We ran r2SCAN calculations in VASP for 11 point defects in crystals that contain nitrogen, and the table shows the resulting density of states near the Fermi level and substitution energy.

\begin{tabular}{lrrrr}
\hline
crystal & crystal structure & defect & DOS within 0.4 eV of the Fermi level (states/eV per atom) & substitution energy (eV) \\
\hline
Zr4Ti4N5 & P-4m2 & V-doped, cell of 26 atoms & 0.511 & 0.7 \\
WN & WC type & Zr-doped, cell of 36 atoms & 0.482 & -3.8 \\
TiMoN2 & P-3m1 & C-doped, cell of 36 atoms & 0.473 & 1.9 \\
Hf8CN4 & R-3m & W-doped, cell of 52 atoms & 0.420 & 2.1 \\
HfTiN2 & P4/mmm & V-doped, cell of 32 atoms & 0.390 & 1.5 \\
ZrHf3Mo2N6 & R3 & Pb-doped, cell of 48 atoms & 0.383 & 5.7 \\
MoN & P6\_3/mmc & Fe-doped, cell of 32 atoms & 0.371 & 0.9 \\
ZrHf3N4 & P4/mmm & Mo-doped, cell of 32 atoms & 0.303 & 3.1 \\
Ta2NbN3 & Amm2 & C-doped, cell of 30 atoms & 0.223 & 1.8 \\
TaNbN2 & P-6m2 & V-doped, cell of 36 atoms & 0.174 & 0.1 \\
TaNb2N3 & Amm2 & W-doped, cell of 30 atoms & 0.083 & 1.8 \\
\hline
\end{tabular}

Knowing the substitution energy of a crystal here tells you little about its density of states near the Fermi level. Averaged over the 3 crystals that contain niobium, the density of states near the Fermi level is 0.160 states/eV per atom. For the remaining crystals it is 0.417 states/eV per atom. These are neutral defects, and the energies assume atoms are exchanged with the pure elements.